### Calculated mean nearest-neighbour distance, band gap, ionisation energy and electron affinity for films with (11-20) faces that contain sulfur

Listed here are 11 films with (11-20) faces that contain sulfur together with their mean nearest-neighbour distance, band gap, ionisation energy and electron affinity. The values were computed with PBEsol in the unnamed plane-wave code.

| crystal | crystal structure | film | mean nearest-neighbour distance (Å) | band gap (eV) | ionisation energy (eV) | electron affinity (eV) |
|---|---|---|---|---|---|---|
| Hg5Si2Ge3S5(11-20) | – | 9 Å, Si at the surface | 2.429 | 0.515 | 5.19 | 4.67 |
| GeSnSeS(11-20) | R3m | 8.0 Å | 2.525 | 0.759 | 4.73 | 3.97 |
| ScInS2(11-20) | P6_3/mmc | 5.5 Å | 2.558 | 0.856 | 4.40 | 3.54 |
| In4CdSb4S(11-20) | R3m | 9.1 Å | 2.708 | 0.915 | 4.77 | 3.85 |
| Pb5TeSeS3(11-20) | R3m | 8.6 Å | 2.784 | 1.137 | 4.69 | 3.55 |
| ScTlS2(11-20) | P6_3/mmc | 9.3 Å | 2.609 | 1.232 | 4.34 | 3.11 |
| AlAgS2(11-20) | P3m1 | 12.2 Å | 2.336 | 1.489 | 5.81 | 4.32 |
| ZnCdSeS(11-20) | R3m | 10.0 Å | 2.388 | 1.565 | 5.71 | 4.15 |
| Cd5TeSeS3(11-20) | R3m | 4.2 Å | 2.498 | 2.026 | 5.77 | 3.74 |
| Zn5Se2S3(11-20) | R3m | 3.9 Å | 2.263 | 2.814 | 6.02 | 3.20 |
| Mg2Zn2SeS3(11-20) | P3m1 | 3.9 Å | 2.303 | 3.042 | 6.26 | 3.22 |

As a tendency, the crystals whose ionisation energy is higher show a smaller mean nearest-neighbour distance. One departure from this concerns In4CdSb4S(11-20) and ScInS2(11-20). Although the ionisation energy of In4CdSb4S(11-20) is higher, at 4.77 eV against 4.40 eV, its mean nearest-neighbour distance is larger, at 2.708 Å against 2.558 Å. Of all entries, Pb5TeSeS3(11-20) has the largest mean nearest-neighbour distance (2.784 Å) and Zn5Se2S3(11-20) the smallest (2.263 Å).